For this exercise, 8 crystals that contain tin were calculated with PBE in GPAW, and the table gives their densities of states near the Fermi level. Before these calculations, the structures were relaxed with a different method, rev-vdW-DF2. Unlike the other columns, the mean atomic mass comes straight from the formula and not from the calculations.

\begin{tabular}{lrrr}
\hline
crystal & structure & mean atomic mass (u) & DOS within 0.2 eV of the Fermi level (states/eV per atom) \\
\hline
HfSnTe4 & P3m1 & 134.6 & 0.363 \\
Ge2SnPbTe5 & P3m1 & 123.2 & 0.501 \\
MoSnTe4 & P3m1 & 120.8 & 0.679 \\
GeSn4C3 & P3m1 & 72.9 & 0.237 \\
CdSnO2 & P4/nmm & 65.8 & 0.186 \\
MoSnS4 & C2/m & 57.1 & 0.429 \\
NbSnS4 & P-6m2 & 56.6 & 0.567 \\
Si2SnC3 & P3m1 & 35.2 & 0.294 \\
\hline
\end{tabular}

Comparing the density of states near the Fermi level and the mean atomic mass column, we find no clear trend between them. Averaged over the 3 crystals that contain tellurium, the density of states near the Fermi level is 0.514 states/eV per atom, against 0.343 states/eV per atom for the remaining crystals. Looking down the density of states near the Fermi level column, the largest value belongs to MoSnTe4 (0.679 states/eV per atom) and the smallest to CdSnO2 (0.186 states/eV per atom).